This table holds the volume per atom, band gap and maximum atomic spin moment of 7 crystals of three elements. All values were computed in Quantum ESPRESSO 7.5 at the revPBE level.

<table>
<tr><th>crystal</th><th>volume per atom (Å³)</th><th>band gap (eV)</th><th>max. spin moment of an atom (μB)</th></tr>
<tr><td>MnAuSb (half-Heusler)</td><td>23.03</td><td>0.00</td><td>4.294</td></tr>
<tr><td>MnNiSb (half-Heusler)</td><td>17.77</td><td>0.00</td><td>3.744</td></tr>
<tr><td>FeCo2Ge (Heusler)</td><td>12.02</td><td>0.00</td><td>2.937</td></tr>
<tr><td>MnPtSb (half-Heusler)</td><td>20.67</td><td>0.00</td><td>3.979</td></tr>
<tr><td>Fe2PI (P-6m2)</td><td>18.35</td><td>0.00</td><td>2.090</td></tr>
<tr><td>CoRu2Mo (P-6m2)</td><td>13.84</td><td>0.00</td><td>1.589</td></tr>
<tr><td>CoRu2W (P-6m2)</td><td>14.01</td><td>0.00</td><td>1.600</td></tr>
</table>

No crystal here has a volume per atom above that of MnAuSb, which is 23.03 Å³, and none has one below that of FeCo2Ge, which is 12.02 Å³. The volume per atom and the maximum atomic spin moment tend to go together. A larger volume per atom usually comes with a larger maximum atomic spin moment.

Compare CoRu2W and FeCo2Ge: the volume per atom is 14.01 Å³ for CoRu2W and 12.02 Å³ for FeCo2Ge, while the maximum atomic spin moment is 1.600 μB and 2.937 μB. So here the larger volume per atom goes with the smaller maximum atomic spin moment. Taking only the 3 crystals that contain cobalt, the mean volume per atom comes to 13.29 Å³, against 19.96 Å³ for the remaining ones.

Volumes from revPBE tend to be a little larger than measured ones, which makes the densities a little too low.